Table of band gap on the k-point mesh and maximum atomic spin moment across crystals that contain fluorine

For 8 crystals that contain fluorine we calculated the band gap on the k-point mesh and maximum atomic spin moment with r2SCAN, using VASP 6.6.1. The results are collected in the table below. The structures used here were first relaxed with PBE+U. The tabulated values were then calculated on those fixed structures. Gaps under 0.1 eV are given as zero. Do not count the mean atomic mass among the computed results. It is fixed by the formula.

```
crystal             mean atomic mass (u)  gap on the k-point mesh (eV)  max. spin moment of an atom (μB)
BaSrNi3F10 (C2/m)                     39                          3.20                              1.76
K2Fe2O3F2 (C2/m)                      31                          2.25                              3.94
VMn3O4F3 (R3)                         31                          1.48                              4.51
MnZnF5 (C2/c)                         31                          1.26                              3.75
NaCaCoF6 (C2/c)                       26                          0.98                              3.24
TaMnF6 (P4_2/mcm)                     44                          0.89                              4.62
SrVFeF7 (C2)                          33                          0.11                              3.78
Ni2Cu3AgF12 (Cmmm)                    36                          0.00                              1.74
```

The band gap on the k-point mesh spans a range from 0.00 eV for Ni2Cu3AgF12 up to 3.20 eV for BaSrNi3F10. No clear trend links band gap on the k-point mesh to mean atomic mass in this set of crystals.

Calculations of this kind do not tell us whether all of these crystals can be made, and some of them exist only on paper.